Results for point defects in crystals that contain gallium: maximum gap near the Fermi level and distance to the site's neighbours

Calculations with PBEsol in Quantum ESPRESSO 7.5 provide the maximum gap near the Fermi level and distance to the site's neighbours of 12 point defects in crystals that contain gallium, which are set out in the table below.

```
crystal,crystal structure,defect,max. gap near the Fermi level (eV),mean distance to neighbours (Å)
GaInAsP,Pmm2,"Si-doped, cell of 32 atoms",0.28,2.4679
AlGaInAs3,Pmm2,12.5% Zn,0.42,2.4409
Al2GaInP4,P3m1,6.25% Si,0.95,2.4234
AlGa2As2P,I-4m2,"Zn-doped, cell of 30 atoms",1.18,2.4162
AlGa2AsP2,P3m1,"Si-doped, cell of 24 atoms",1.12,2.3549
GaCuPCl,I2_12_12_1,12.5% Zn,0.53,2.2929
Sc3GaN4,Pmmm,12.5% O,0.79,2.2454
ScGaCu2O4,P-3m1,"In-doped, cell of 32 atoms",0.96,2.1593
ScAlGa2O6,R3,16.7% N,2.75,2.0378
GaN,Cmc2_1,"25% C, −1.5% biaxial strain in the (11-20) plane",1.76,1.9522
GaInO3,C2/m,8.33% F,1.25,1.9440
Ga3AlN4,P-43m,"Si-doped, cell of 32 atoms",2.29,1.7835
```

Of all the crystals listed, Si-doped GaInAsP shows the largest distance to the site's neighbours (2.4679 Å), while the smallest distance to the site's neighbours belongs to Si-doped Ga3AlN4 (1.7835 Å). The maximum gap near the Fermi level and the distance to the site's neighbours tend to run in opposite directions here: a larger maximum gap near the Fermi level usually goes together with a smaller distance to the site's neighbours. The comparison between Zn-doped AlGa2As2P and Sc3GaN4 with 12.5% O does not fit this picture. The maximum gap near the Fermi level of Zn-doped AlGa2As2P is 1.18 eV, larger than the 0.79 eV of Sc3GaN4 with 12.5% O, but the distance to the site's neighbours of Zn-doped AlGa2As2P is larger, at 2.4162 Å compared with 2.2454 Å. Taken as a group, the 4 crystals that contain arsenic show a mean distance to the site's neighbours of 2.4200 Å, compared with 2.1048 Å for the others.